# Calculated band gap and elastic constant C11: crystals that contain gallium

The table below lists the band gap and elastic constant C11 of 11 crystals that contain gallium, calculated with LDA in CP2K 2026.2.

```
crystal,band gap (eV),C11 (GPa)
GaBN2 (R3m),2.8,404.54
Ga2TeSe (P3m1),0.3,88.52
GaAlN2 (P-4m2),3.0,397.64
GaB3P2N2 (P-6m2),0.6,370.62
YSc2GaN4 (I4/mmm),0.4,354.91
Al2GaSbAs2 (P3m1),0.0,121.09
GaSbTe2Se (R3m),0.0,58.01
AlGa2Sb3 (I-4m2),0.5,106.97
Al2GaP3 (I-4m2),1.5,168.04
GaInTeSe (P3m1),0.3,76.36
GaTe (P6_3/mmc),0.0,80.63
```

The band gap and the elastic constant C11 tend to move together in this table, although not every pair of crystals follows the pattern. GaInTeSe and Al2GaSbAs2 go against this tendency. The band gap is 0.3 eV for GaInTeSe and 0.0 eV for Al2GaSbAs2, so it is larger for GaInTeSe, but the elastic constant C11 of GaInTeSe is lower: 76.36 GPa compared with 121.09 GPa. Averaged over the 4 crystals that contain nitrogen, the band gap comes to 1.7 eV. The other crystals average 0.4 eV. Measured band gaps are usually larger than those calculated with LDA.